# Maximum shift of a host atom and gap between filled and empty levels of krypton interstitials, a worked exercise

The maximum shift of a host atom and gap between filled and empty levels of 6 krypton interstitials appear in the table that follows. They come from calculations with PBEsol, carried out in VASP.

| crystal | crystal structure | defect | max. shift of a host atom (Å) | gap between filled and empty levels (eV) |
|---|---|---|---|---|
| GaInN2 | I-42d | Kr interstitial, cell of 33 atoms | 1.4 | 0.0 |
| GaAlAs2 | Cm | Kr interstitial, cell of 25 atoms | 1.5 | 0.0 |
| Sr6BiSbN2 | Fm-3m | Kr interstitial, cell of 31 atoms | 0.6 | 0.0 |
| MgCd4Te4Se | Cm | Kr interstitial, cell of 31 atoms | 1.7 | 0.8 |
| ZrO2 | Ccce | Kr interstitial, +2% biaxial strain in the (110) plane, cell of 25 atoms | 2.0 | 3.3 |
| Si5GeN8 | Pm | Kr interstitial, cell of 29 atoms | 0.2 | 4.0 |

Knowing the gap between filled and empty levels of a crystal in this table tells us little about its maximum shift of a host atom.